For 11 crystals that contain nitrogen, the volume per atom, band gap and formation energy were calculated with r2SCAN+D3(BJ) using the unnamed code, and the values are given below.

```
crystal      structure  volume per atom (Å³)  band gap (eV)  formation energy (eV/atom)
InBPN            P-6m2                  17.4           0.42                        0.30
H2C9S2N2Cl2        P-1                  13.5           1.29                        0.03
AgNO2             Imm2                  13.0           1.44                       -0.15
TeH5C5N3           P-1                  12.1           1.35                        0.06
HfGe5N8            I-4                  11.9           2.00                       -0.36
Sc3In2N5        I4/mmm                  11.8           0.67                       -1.34
H2C4SN          P2_1/c                  11.5           3.09                        0.02
MgZn2N2          P-3m1                  10.7           0.78                       -0.37
InB5PN5           P3m1                  10.6           0.00                       -0.21
NbN          NiAs type                  10.5           0.00                       -1.38
HfTi2CN2        I4/mmm                  10.4           0.00                       -1.67
```

A tendency is seen for the volume per atom to rise with the formation energy: a higher formation energy mostly goes with a larger volume per atom. Against the trend, a higher formation energy is found for InB5PN5 than for Sc3In2N5 (-0.21 eV/atom and -1.34 eV/atom), whereas the volume per atom of InB5PN5 is smaller: 10.6 Å³, compared with 11.8 Å³. For InBPN a volume per atom of 17.4 Å³ was obtained, the largest in the set, and for HfTi2CN2 one of 10.4 Å³, the smallest.